The volume per atom and maximum zone-centre phonon frequency without LO shift of 8 crystals with the rock-salt structure were calculated with SevenNet-l3i5, using SevenNet, and are collected in the table. Unlike the other columns, the mean atomic mass comes directly from the formula.

| crystal | volume per atom (Å³) | mean atomic mass (u) | max. phonon at Γ, no LO shift (cm⁻¹) |
|---|---|---|---|
| ScN | 11.47 | 29.5 | 302.7 |
| YN | 14.90 | 51.5 | 228.7 |
| CdS | 20.86 | 72.2 | 111.2 |
| LaN | 18.69 | 76.5 | 131.7 |
| CeN | 16.07 | 77.1 | 189.3 |
| TaB | 12.34 | 95.9 | 556.3 |
| PbS | 27.12 | 119.6 | 35.6 |
| LaTe | 34.20 | 133.3 | 116.8 |

On the whole, the maximum zone-centre phonon frequency without LO shift is lower where the volume per atom is larger. TaB and ScN go against this: TaB has the larger volume per atom (12.34 Å³ against 11.47 Å³), yet its maximum zone-centre phonon frequency without LO shift is higher (556.3 cm⁻¹ against 302.7 cm⁻¹). Along ScN 11.47 Å³, YN 14.90 Å³, LaN 18.69 Å³, where one element moves down its group, the volume per atom rises throughout.